## Substitution energy, density of states near the Fermi level and distance to the site's neighbours across a set of point defects in crystals that contain lanthanum

The table below lists the substitution energy, density of states near the Fermi level and distance to the site's neighbours of 8 point defects in crystals that contain lanthanum, all calculated with PBE in VASP.

| crystal | crystal structure | defect | substitution energy (eV) | DOS within 0.4 eV of the Fermi level (states/eV per atom) | mean distance to neighbours (Å) |
|---|---|---|---|---|---|
| La3Sn | Cu3Au type | Al-doped, cell of 32 atoms | 1.167 | 1.21 | 3.544 |
| LaB4C2 | Amm2 | Cl-doped, cell of 28 atoms | 0.947 | 0.13 | 2.608 |
| La4Bi3 | I-43d | Y-doped, cell of 28 atoms | 0.337 | 1.02 | 3.505 |
| La3Y | P6_3/mmc | Ca-doped, cell of 24 atoms | 0.115 | 1.76 | 3.794 |
| LaCu2Si2 | I4/mmm | Ge-doped, cell of 25 atoms | 0.070 | 0.29 | 2.514 |
| LaAgPbSb | P4/nmm | Zn-doped, cell of 32 atoms | −0.144 | 0.56 | 3.233 |
| LaSe | rock salt | S-doped, cell of 32 atoms | −0.283 | 0.62 | 2.967 |
| LaAl3Au | I4mm | Pt-doped, cell of 25 atoms | −0.964 | 0.33 | 2.492 |

No crystal in the table exceeds Ca-doped La3Y in distance to the site's neighbours (3.794 Å), and none falls below Pt-doped LaAl3Au (2.492 Å). In most cases, the crystal with the larger distance to the site's neighbours also has the higher density of states near the Fermi level. Cl-doped LaB4C2 and Pt-doped LaAl3Au go against this. The distance to the site's neighbours is larger for Cl-doped LaB4C2 (2.608 Å) than for Pt-doped LaAl3Au (2.492 Å), whereas the density of states near the Fermi level of Cl-doped LaB4C2, 0.13 states/eV per atom, is lower than that of Pt-doped LaAl3Au, 0.33 states/eV per atom. The defect energies are for neutral defects, with atoms exchanged with the pure elements.